### Calculated band gaps of crystals of space group P2_1

We calculated the band gaps of 10 crystals of space group P2_1 with LAK, using VASP, and collected the results in this table. The crystal structures were relaxed with PBEsol before these calculations. The mean atomic mass isn't a calculated result. It follows directly from the formula.

| crystal | band gap (eV) | mean atomic mass (u) |
|---|---|---|
| YTaO4 | 3.80 | 56 |
| IrRuSi2 | 0.00 | 87 |
| InFe2P | 0.00 | 64 |
| SiCO4 | 7.20 | 17 |
| Ge5Sn | 0.60 | 80 |
| NiRuSi2 | 0.00 | 54 |
| TiGeO4 | 4.62 | 31 |
| YNbO4 | 3.14 | 41 |
| Al2CoPt | 0.00 | 77 |
| SnSiO4 | 3.16 | 35 |

There is a general tendency here: the mean atomic mass is mostly lower where the band gap is larger. Ge5Sn and NiRuSi2 go against the trend. With 0.60 eV against 0.00 eV, Ge5Sn has the larger band gap, yet its mean atomic mass of 80 u is higher than the 54 u of NiRuSi2. The same happens with YTaO4 and YNbO4: YTaO4 has the larger band gap, 3.80 eV versus 3.14 eV, while its mean atomic mass is higher, 56 u versus 41 u. The mean band gap is 4.38 eV across the 5 crystals that contain oxygen, compared with 0.12 eV across the others.